**Fermi velocities, computed for crystals that contain arsenic**

Below you'll find the Fermi velocities of 7 crystals that contain arsenic. Everything was calculated in SIESTA at the optB88-vdW level. The mean atomic mass is fixed by the formula alone and isn't an output of the calculations.

| crystal | structure | mean atomic mass (u) | mean Fermi velocity (×10⁵ m/s) |
|---|---|---|---|
| BeSiAs2 | P-6m2 | 47 | 6.34 |
| Bi3As | Cm | 175 | 6.93 |
| AlInAsN | Pmm2 | 58 | 6.61 |
| In2SbAs | P-4m2 | 107 | 9.21 |
| HgSnBiAs | R3m | 151 | 4.82 |
| Mn2AsBr | P3m1 | 66 | 1.28 |
| NaAs | P4/mmm | 49 | 10.31 |

Between Fermi velocity and mean atomic mass there's no clear relation in this table. The highest Fermi velocity in the table belongs to NaAs, at 10.31 ×10⁵ m/s, and the lowest to Mn2AsBr, at 1.28 ×10⁵ m/s.